Minimum direct gap, electron affinity and ionisation energy of films with (001) faces that contain oxygen

The table covers 7 films with (001) faces that contain oxygen. Its columns give the minimum direct gap, electron affinity and ionisation energy, computed with PBE+D3(BJ) in CP2K 2026.2. The calculations used structures already relaxed with a different method, PBEsol.

```
crystal,crystal structure,film,minimum direct gap (eV),electron affinity (eV),ionisation energy (eV)
KSbO2(001),C2/c,6.9 Å,1.9,2.53,4.417
Mg3Zn2O5(001),Immm,15.0 Å,1.4,2.91,4.257
Al2O3(001),C2/m,16.4 Å,2.9,3.89,6.772
LuGaO3(001),C2/m,11.9 Å,1.7,4.79,6.466
SiGeO4(001),P2_1,7.0 Å,3.0,5.08,8.018
Ge2SnO6(001),C2/c,10.6 Å,1.1,6.13,7.254
GeSnO4(001),P-42_1m,6.1 Å,1.4,6.43,7.805
```

Here electron affinity and ionisation energy mostly rise together. A larger electron affinity usually comes with a higher ionisation energy. Mg3Zn2O5(001) is an exception. Its electron affinity is larger than that of KSbO2(001) (2.91 eV against 2.53 eV). Yet its ionisation energy is lower: 4.257 eV against 4.417 eV. The largest electron affinity belongs to GeSnO4(001), with 6.43 eV. The smallest electron affinity belongs to KSbO2(001), with 2.53 eV. The mean electron affinity is 5.88 eV for the 3 crystals that contain germanium, and 3.53 eV for the rest.